### Films that contain silicon: calculated surface energy, mean nearest-neighbour distance and work function

In what follows, 13 films that contain silicon are compared by their surface energy, mean nearest-neighbour distance and work function, all calculated with PBEsol in Quantum ESPRESSO.

| crystal | crystal structure | film | surface energy (J/m²) | mean nearest-neighbour distance (Å) | work function (eV) |
|---|---|---|---|---|---|
| Ba2SrSi6(11-20) | P-3m1 | 8.0 Å | 0.626 | 2.711 | 3.3 |
| TiSi(010) | Cmmm | 4.1 Å | 1.264 | 2.595 | 3.7 |
| Ta2WSi6(001) | C222 | 19.6 Å | 2.474 | 2.545 | 4.1 |
| ZrTiSi2(010) | Pmn2_1 | 13.4 Å | 2.682 | 2.501 | 2.7 |
| MoSi2(0001) | P6_222 | 13.1 Å | 2.289 | 2.499 | 4.3 |
| HfTiSi2(010) | Pmc2_1 | 10.2 Å | 2.608 | 2.495 | 4.0 |
| TiSiGe(100) | Fdd2 | 3.7 Å | 1.856 | 2.484 | 4.0 |
| Ru2SiGe(001) | P2_1 | 4.8 Å | 2.317 | 2.423 | 4.8 |
| PdSi(001) | Pnma | 9.1 Å | 1.810 | 2.416 | 4.7 |
| Pt2SiGe(010) | P2_1/m | 7.3 Å | 1.518 | 2.394 | 4.8 |
| CoNiSi2Ge2(11-20) | R3m | 3.9 Å | 1.387 | 2.309 | 4.6 |
| CoNi2Si6(001) | Immm | 22.6 Å | 1.557 | 2.296 | 4.9 |
| SiC3(11-20) | R3m | 7.1 Å | 2.283 | 1.582 | 5.1 |

A larger work function is, for the most part, accompanied by a smaller mean nearest-neighbour distance. For Ru2SiGe(001), the work function of 4.8 eV exceeds the 4.6 eV of CoNiSi2Ge2(11-20), yet its mean nearest-neighbour distance is larger, 2.423 Å against 2.309 Å, contrary to the trend. TiSi(010) and ZrTiSi2(010) likewise run against the tendency, since TiSi(010) combines a larger work function (3.7 eV versus 2.7 eV for ZrTiSi2(010)) with a mean nearest-neighbour distance of 2.595 Å, which is larger than the 2.501 Å found for ZrTiSi2(010). On average, the work function is 3.6 eV for the 4 crystals that contain titanium, against 4.5 eV for the rest. The work function ranges from 2.7 eV for ZrTiSi2(010) to 5.1 eV for SiC3(11-20).